# Calculated elastic constant C44, Poisson's ratio and longitudinal speed of sound of crystals of space group P-3m1

The values in the table were not taken from experiment but calculated with PET-OMat-S in UPET: they gave the elastic constant C44, Poisson's ratio and longitudinal speed of sound of 6 crystals of space group P-3m1.

| crystal | C44 (GPa) | Poisson's ratio | longitudinal speed of sound (km/s) |
|---|---|---|---|
| Sn3SeS2 | 41.1 | 0.3041 | 3.989 |
| Zr2TaN3 | 164.6 | 0.3116 | 6.591 |
| CoCuSn2 | 51.6 | 0.3363 | 4.158 |
| CoRu4 | 134.2 | 0.2545 | 6.400 |
| InCu2Ag | 32.2 | 0.3934 | 3.522 |
| CrWMo2N4 | 201.3 | 0.2512 | 7.523 |

At one end of the range stood CrWMo2N4, with an elastic constant C44 of 201.3 GPa, the highest elastic constant C44 in the table. At the other end stood InCu2Ag, with 32.2 GPa. Sorting the crystals by longitudinal speed of sound gave exactly the same order as sorting them by elastic constant C44, with no exception.